# Crystals that contain gallium: minimum direct gaps

The table lists minimum direct gaps for 17 crystals that contain gallium, calculated with HSE06@PBE in GPAW. Structures: relaxed with PBE prior to these calculations. The mean atomic mass is not a calculated result. It follows from the formula.

```
crystal	structure	minimum direct gap (eV)	mean atomic mass (u)
LuAl2GaS6	R3	2.67	49.10
YGaN2	R-3m	2.74	46.66
Ga8AsP7	F-43m	2.14	53.10
Al2GaInO6	P-3m1	4.21	33.45
GaPO4	P3_121	6.45	27.45
AlGa7As8	Cm	0.97	69.65
AlGa2As2P	P3m1	1.54	57.87
AlGaSb2N4	Pm	1.32	49.53
Al2GaP2N	I-4m2	1.15	33.27
NaGaF4	I-4m2	6.89	28.12
Ga3AlAs4	P-43m	1.23	66.98
YAlGaN3	Cm	3.84	37.94
Ga3As2P	Imm2	1.34	65.00
AlGa6InN8	P-42m	2.55	42.01
AlGaBN3	C222_1	4.71	24.92
Al3GaAs2P2	Pmm2	2.15	45.31
Al8GaInSb10	Cm	1.36	80.90
```

Of the crystals listed, NaGaF4 has the largest minimum direct gap and AlGa7As8 the smallest. Minimum direct gap and mean atomic mass tend to move in opposite directions: where minimum direct gap is larger, mean atomic mass is mostly lower. Compare LuAl2GaS6 and Al2GaP2N: minimum direct gap 2.67 eV against 1.15 eV, mean atomic mass 49.10 u against 33.27 u. Here the larger minimum direct gap comes with a mean atomic mass that is higher. Mean minimum direct gap: 1.56 eV for the 6 crystals that contain arsenic, 3.44 eV for the rest.